**Band gaps for a set of crystals that contain silicon**

For this exercise I calculated the band gaps of 6 crystals that contain silicon with HSE06@PBE, running GPAW 26.7.0, and collected the results in the table below. For the structures themselves I relied on a prior relaxation with PBE. Unlike the other columns, the mean atomic mass needs no calculation beyond the formula.

| crystal | band gap (eV) | mean atomic mass (u) |
|---|---|---|
| Li4SiO4 (Cmcm) | 7.061 | 13.32 |
| Na2Si2O5 (Ccc2) | 6.089 | 20.24 |
| SnSiO4 (P-6m2) | 4.483 | 35.13 |
| ZrSi4GeN8 (Pm) | 3.893 | 27.73 |
| ZrSiGeS6 (P2) | 2.488 | 42.70 |
| Si14GeSn (P-4m2) | 0.871 | 36.53 |

On the whole, mean atomic mass falls as band gap rises in this table, though not in every case. There are exceptions, such as SnSiO4 and ZrSi4GeN8: SnSiO4 has the larger band gap (4.483 eV against 3.893 eV), yet its mean atomic mass is higher (35.13 u against 27.73 u). Averaged over the 3 crystals that contain germanium, the band gap is 2.417 eV, against 5.878 eV for the rest.